Worked example with crystals of space group R3 and their volume per atom, band gap and effective electron mass

For this exercise we took 7 crystals of space group R3 and calculated their volume per atom, band gap and effective electron mass with r2SCAN+D3(BJ), using VASP. The results are in the table.

```
crystal    volume per atom (Å³)  band gap (eV)  electron mass (mₑ)
MgZnSn2O6                  11.2           2.53                0.26
Ag6AsPS6                   20.5           1.28                0.47
Hf3SeS5                    22.7           1.27                0.59
ScBN2                      11.7           0.98                0.46
SnPbI6                     42.3           0.96                0.89
Hf3Se5S                    24.7           0.91                0.51
ZrHfTiS6                   21.3           0.80                0.70
```

The largest effective electron mass in the table belonged to SnPbI6, with 0.89 mₑ, and the smallest to MgZnSn2O6, with 0.26 mₑ. Next we compared the volume per atom with the effective electron mass. Crystals with a larger volume per atom mostly had a larger effective electron mass as well, though not in every case. Not all crystals followed this. Compared with ZrHfTiS6, Hf3Se5S had a larger volume per atom, 24.7 Å³ against 21.3 Å³, and still a smaller effective electron mass, 0.51 mₑ against 0.70 mₑ.